Crystals of space group P6_3/mmc: elastic constant C11, mean nearest-neighbour distance and Debye temperature

Below are the elastic constant C11, mean nearest-neighbour distance and Debye temperature of 17 crystals of space group P6_3/mmc. None of these numbers are measured. They come from r2SCAN calculations done in the unnamed plane-wave code. The mean atomic mass column comes from the chemical formula alone, not from the calculations.

```
crystal    C11 (GPa)  mean atomic mass (u)  mean nearest-neighbour distance (Å)  elastic Debye temperature (K)
MgWN2          623.6                 59.04                                2.130                            709
Ta4SiC3        433.2                 98.49                                2.262                            486
Zr2RuN         336.5                 74.38                                2.412                            441
AlCuO2         319.0                 30.63                                1.872                            642
MnAl2Si        312.6                 34.25                                2.456                            659
Hf2SN2         298.7                 83.41                                2.251                            391
GaInO3         298.2                 46.51                                1.988                            519
Zr2TlC         261.9                 99.71                                2.526                            377
GaCuO2         260.9                 41.32                                1.884                            489
Ti2AlB         220.1                 33.38                                2.369                            627
Ti2InB         219.6                 55.34                                2.416                            472
InCuO2         190.2                 52.59                                1.917                            350
SrCuN          171.4                 55.06                                2.371                            383
Ag             145.9                107.87                                2.889                            221
Sc2Ge          130.9                 54.18                                2.827                            340
GaInSe3         89.3                 84.29                                2.596                            223
Rb3Cr2Cl9       28.7                 48.53                                2.572                            175
```

Crystals with a higher Debye temperature tend to have a higher elastic constant C11 as well, though this is a tendency rather than a strict rule. The trend does not hold everywhere. Ti2AlB has a higher Debye temperature than Zr2RuN (627 K vs. 441 K), and still its elastic constant C11 (220.1 GPa) is lower than that of Zr2RuN (336.5 GPa). The mean elastic constant C11 is 357.6 GPa for the 4 crystals that contain nitrogen and 223.9 GPa for all the others.